Crystals of space group R3m and their calculated densities of states near the Fermi level

Listed below are the densities of states near the Fermi level of 15 crystals of space group R3m. The numbers come from calculations with PBE as the method and FLEUR MaX-R8.1 as the code. Before these calculations, the crystal structures had been relaxed with PBEsol. The column of mean atomic mass comes from the formula, not from the calculations.

```
crystal      DOS within 0.2 eV of the Fermi level (states/eV per atom)  mean atomic mass (u)
Cu2AgSn                                                           0.22                  88.4
Si3C                                                              0.23                  24.1
Cu3Ag3Sn2                                                         0.23                  94.0
InCuSO                                                            0.25                  56.6
Zn3Pt3Sn2                                                         0.30                 127.3
HfVWC2                                                            0.32                  87.5
In2SbN                                                            0.35                  91.4
HfTiN2                                                            0.38                  63.6
Al2Cu2Pt                                                          0.39                  75.2
PtPbTeS                                                           0.40                 140.5
HfCrCN                                                            0.50                  64.1
CoCu2Ag3Sn2                                                       0.53                  93.4
Ti2Mo2C3                                                          0.54                  46.2
AuBiTe2                                                           0.57                 165.3
Ni2AsI                                                            0.94                  79.8
```

The highest density of states near the Fermi level in this set belongs to Ni2AsI (0.94 states/eV per atom) and the lowest to Cu2AgSn (0.22 states/eV per atom). In these data the density of states near the Fermi level does not follow the mean atomic mass in any evident way. Cu3Ag3Sn2 and CoCu2Ag3Sn2 have nearly the same mean atomic mass, 94.0 u and 93.4 u, but clearly different density of states near the Fermi level: 0.23 states/eV per atom against 0.53 states/eV per atom.